This table gathers calculated values of defect formation energy and maximum atomic spin moment for 13 point defects in crystals that contain zinc. The calculations used PBEsol and were run in GPAW 26.7.0.

```
crystal    crystal structure                                                                                 defect  defect formation energy (eV)  max. spin moment of an atom (μB)
Ba2ZnMoO6              Fm-3m                                                           Mo vacancy, cell of 39 atoms                         15.60                             0.138
MgZn2O3                I-4m2                                                           Mg vacancy, cell of 29 atoms                          8.15                             0.161
Mg3ZnO4                 C2/m                                             Mg vacancy (site 1 of 2), cell of 31 atoms                          7.53                             0.142
MgZnCd2O4               Amm2                                                           Zn vacancy, cell of 31 atoms                          5.81                             0.233
MgZn4O5                   Cm                                             Zn vacancy (site 1 of 4), cell of 29 atoms                          5.69                             0.165
Zn2Sn3O8              P6_3mc                                             Zn vacancy (4-fold site), cell of 25 atoms                          5.64                             0.263
HfZn2GeO6                 R3                                             Zn vacancy (site 2 of 2), cell of 39 atoms                          5.14                             0.104
Mg2ZnCdO4               P3m1                                                           Cd vacancy, cell of 31 atoms                          4.88                             0.285
ZnSiO3                  Imm2                                                           Zn vacancy, cell of 29 atoms                          4.72                             0.185
ZnIn2Se4                 I-4                                             In vacancy (site 1 of 2), cell of 34 atoms                          3.82                             0.184
Zn2TeS                  P3m1                                      Te-on-Zn antisite (site 6 of 6), cell of 36 atoms                          3.05                             0.016
K4ZnP2                  R-3m     K vacancy (10-fold site), +1% biaxial strain in the (0001) plane, cell of 27 atoms                          1.77                             0.046
ZnSiN2                  P3m1  N vacancy (next to 1 Si), −0.75% biaxial strain in the (0001) plane, cell of 35 atoms                          1.60                             0.144
```

The maximum atomic spin moment ranges from 0.016 μB for the Te-on-Zn antisite in Zn2TeS to 0.285 μB for the Cd vacancy in Mg2ZnCdO4. The defect formation energy does not follow the maximum atomic spin moment in any obvious way here.

The defects carry no charge, and their energies are taken relative to the pure elements as the source and sink of atoms.